We calculated the band gaps of 6 crystals of four elements. The method was WC, and the program was GPAW. All calculations start from structures that PBE had already relaxed. The mean atomic mass in the table comes from the formula alone. No calculation was needed for it.

```
crystal	structure	mean atomic mass (u)	band gap (eV)
In4As2PN	Cm	81.76	0.000
HfNb3Si3Ge	Pm	76.76	0.000
Zn4TeSe2S	I-42m	72.39	1.059
NiPtRu2Si4	Pm	71.03	0.000
ZrHfSn2O6	P4/mmm	60.31	1.705
Ba2HfTiO6	Amm2	59.70	2.785
```

Splitting the table helps here. The 3 crystals that contain hafnium average 1.497 eV in band gap, and the rest average 0.353 eV. There is an inverse tendency between mean atomic mass and band gap. Crystals with a higher mean atomic mass mostly show a smaller band gap. Zn4TeSe2S and NiPtRu2Si4 run against this trend. Zn4TeSe2S has the higher mean atomic mass (72.39 u against 71.03 u). Yet its band gap is larger, at 1.059 eV against 0.000 eV.